The table lists the maximum gap near the Fermi level and defect formation energy of 15 point defects in crystals that contain nitrogen, calculated with r2SCAN+D3(BJ)-ATM in the unnamed code.

```json
[
  {"crystal": "AgCNO", "crystal structure": "Cmcm", "defect": "N-on-C antisite, cell of 32 atoms", "max. gap near the Fermi level (eV)": 2.4, "defect formation energy (eV)": 1.367},
  {"crystal": "HC2N3", "crystal structure": "Cmc2_1", "defect": "H vacancy, cell of 47 atoms", "max. gap near the Fermi level (eV)": 3.6, "defect formation energy (eV)": 2.287},
  {"crystal": "MgGa2GeN4", "crystal structure": "I-4", "defect": "Ge-on-Ga antisite (site 1 of 2), cell of 40 atoms", "max. gap near the Fermi level (eV)": 2.4, "defect formation energy (eV)": 2.520},
  {"crystal": "Si3GeSn2N8", "crystal structure": "Pm", "defect": "Sn interstitial, cell of 29 atoms", "max. gap near the Fermi level (eV)": 1.2, "defect formation energy (eV)": 3.502},
  {"crystal": "Si2Ge3SnN8", "crystal structure": "Pm", "defect": "N interstitial, cell of 29 atoms", "max. gap near the Fermi level (eV)": 1.4, "defect formation energy (eV)": 4.369},
  {"crystal": "Sc5InN6", "crystal structure": "P2/m", "defect": "In-on-Sc antisite (site 2 of 3), cell of 24 atoms", "max. gap near the Fermi level (eV)": 1.4, "defect formation energy (eV)": 4.716},
  {"crystal": "AlGaB4N6", "crystal structure": "Cm", "defect": "N vacancy (site 6 of 6), cell of 35 atoms", "max. gap near the Fermi level (eV)": 1.3, "defect formation energy (eV)": 5.391},
  {"crystal": "ScAl3N4", "crystal structure": "Pm-3m", "defect": "N vacancy (next to 6 Al), cell of 31 atoms", "max. gap near the Fermi level (eV)": 2.6, "defect formation energy (eV)": 6.304},
  {"crystal": "ScGa2N3", "crystal structure": "P6_3mc", "defect": "Ga vacancy (site 1 of 2), cell of 47 atoms", "max. gap near the Fermi level (eV)": 1.0, "defect formation energy (eV)": 7.449},
  {"crystal": "ScAlN2", "crystal structure": "C2/m", "defect": "Al vacancy (site 2 of 2), cell of 23 atoms", "max. gap near the Fermi level (eV)": 1.4, "defect formation energy (eV)": 8.362},
  {"crystal": "Al3Ga2InN6", "crystal structure": "Pm", "defect": "Al vacancy (site 2 of 3), cell of 23 atoms", "max. gap near the Fermi level (eV)": 0.7, "defect formation energy (eV)": 8.993},
  {"crystal": "GaAlN2", "crystal structure": "Cm", "defect": "Ga interstitial, cell of 49 atoms", "max. gap near the Fermi level (eV)": 1.3, "defect formation energy (eV)": 9.497},
  {"crystal": "AlN", "crystal structure": "wurtzite", "defect": "Al vacancy, cell of 35 atoms", "max. gap near the Fermi level (eV)": 3.4, "defect formation energy (eV)": 9.758},
  {"crystal": "Si2GeN4", "crystal structure": "Imma", "defect": "Si vacancy (4-fold site), cell of 27 atoms", "max. gap near the Fermi level (eV)": 1.6, "defect formation energy (eV)": 10.269},
  {"crystal": "MgZnSi2N4", "crystal structure": "Pc", "defect": "Si vacancy (site 1 of 2), cell of 31 atoms", "max. gap near the Fermi level (eV)": 2.4, "defect formation energy (eV)": 11.522}
]
```

Among the crystals listed, the Si vacancy in MgZnSi2N4 has the highest defect formation energy, at 11.522 eV, and the N-on-C antisite in AgCNO the lowest defect formation energy, at 1.367 eV. Across the table, the maximum gap near the Fermi level and the defect formation energy vary without a recognizable connection. All defects are treated as neutral. Their energies are given for exchange of atoms with the pure elements.